The data set covers 11 films that contain cadmium. Their minimum direct gap, ionisation energy and electron affinity are computed values, from LDA calculations run in VASP 6.6.1. Geometry relaxation was done separately with PBEsol, and the resulting structures were used as they stood.

```
crystal	crystal structure	film	minimum direct gap (eV)	ionisation energy (eV)	electron affinity (eV)
BaCdAsF(100)	P4/nmm	8.8 Å	0.9	3.779	2.9
SrCdSnH2(11-20)	P3m1	11.9 Å	0.7	4.479	4.2
CdSnTeSe(11-20)	R3m	8.5 Å	1.0	4.717	4.1
Cd5Te4Se(010)	R3m	6.8 Å	1.4	5.497	4.1
CdGeAs2(110)	I-42d	4.2 Å	0.9	5.527	4.6
CdSe(10-10)	wurtzite	14.9 Å	0.9	5.866	4.9
ZnCd2SeS2(100)	I-4m2	8.1 Å	1.4	5.917	4.5
ZnCdSe2(11-20)	R3m	8.3 Å	1.5	5.925	4.4
Cd5Se2S3(11-20)	R3m	8.4 Å	1.4	6.068	4.6
CdCN2(110)	I-42d	10.3 Å	2.6	6.284	4.1
CdPbF4(001)	–	8 Å, Cd at the surface	3.9	7.591	4.1
```

- Across the set, minimum direct gap ranges from 0.7 eV for SrCdSnH2(11-20) to 3.9 eV for CdPbF4(001).
- On the whole, minimum direct gap and ionisation energy rise together: where the minimum direct gap is larger, the ionisation energy tends to be higher as well.
- The trend does not hold for CdSnTeSe(11-20) and CdGeAs2(110). Although CdSnTeSe(11-20) has the larger minimum direct gap of the two (1.0 eV versus 0.9 eV), its ionisation energy of 4.717 eV is lower than that of CdGeAs2(110) (5.527 eV).
- Cd5Te4Se(010) is a further exception: its minimum direct gap of 1.4 eV is larger than the 0.9 eV of CdSe(10-10), yet its ionisation energy of 5.497 eV is lower than that of CdSe(10-10) (5.866 eV).